## Results for crystals that contain lithium: volume per atom, band gap and formation energy

This table gives calculated values of the volume per atom, band gap and formation energy for 19 crystals that contain lithium. The calculations used PBE and were carried out in VASP 6.6.1. The mean atomic mass given in the table is not a result of the calculations. It follows directly from the chemical formula.

\begin{tabular}{lrrrrr}
\hline
crystal & structure & volume per atom (Å³) & band gap (eV) & formation energy (eV/atom) & mean atomic mass (u) \\
\hline
KLiTa2O6 & Amm2 & 12.866 & 2.479 & -2.65 & 50.4 \\
Li2TaNbO6 & P4/mmm & 12.394 & 1.558 & -2.52 & 38.4 \\
NaLiTa2O4 & P-3m1 & 10.452 & 1.607 & -2.30 & 57.0 \\
LiHf2GaO6 & P4/mmm & 13.602 & 0.000 & -2.25 & 53.0 \\
CsLiCrO4 & F-43m & 19.908 & 2.801 & -2.10 & 36.5 \\
LiAgGeO3 & Pmm2 & 14.022 & 0.595 & -1.32 & 39.2 \\
LiNiO2 & P4/mmm & 8.060 & 0.000 & -1.15 & 24.4 \\
Li6Br3N & C2/m & 18.973 & 2.355 & -1.14 & 29.5 \\
Cs2LiSbI6 & Amm2 & 46.925 & 0.000 & -1.10 & 115.6 \\
RbLiSe & half-Heusler & 33.689 & 2.047 & -0.87 & 57.1 \\
NaLiNbSe2 & P3m1 & 22.274 & 0.000 & -0.69 & 56.2 \\
Li2GePbS4 & C2/m & 20.881 & 0.000 & -0.64 & 52.7 \\
LiAlTe2 & R3m & 30.548 & 0.300 & -0.62 & 72.3 \\
Li3PTe4 & I-42m & 30.006 & 0.793 & -0.48 & 70.3 \\
LiYAlSi2 & Imm2 & 19.157 & 0.000 & -0.36 & 35.8 \\
Li3In2 & P-3m1 & 20.596 & 0.000 & -0.18 & 50.1 \\
LiHgSn & P6\_3/mmc & 23.404 & 0.000 & -0.16 & 108.7 \\
LiAgSnSb2 & P-4m2 & 28.491 & 0.000 & -0.15 & 95.4 \\
LiO2 & Fd-3m & 16.338 & 0.000 & 0.34 & 13.0 \\
\hline
\end{tabular}

The volume per atom and the mean atomic mass vary largely in the same direction: a larger volume per atom usually coincides with a higher mean atomic mass. CsLiCrO4 and NaLiTa2O4 do not follow the tendency. The volume per atom is 19.908 Å³ for CsLiCrO4 and 10.452 Å³ for NaLiTa2O4, so larger for CsLiCrO4, while the mean atomic mass of CsLiCrO4 (36.5 u) is lower than that of NaLiTa2O4 (57.0 u).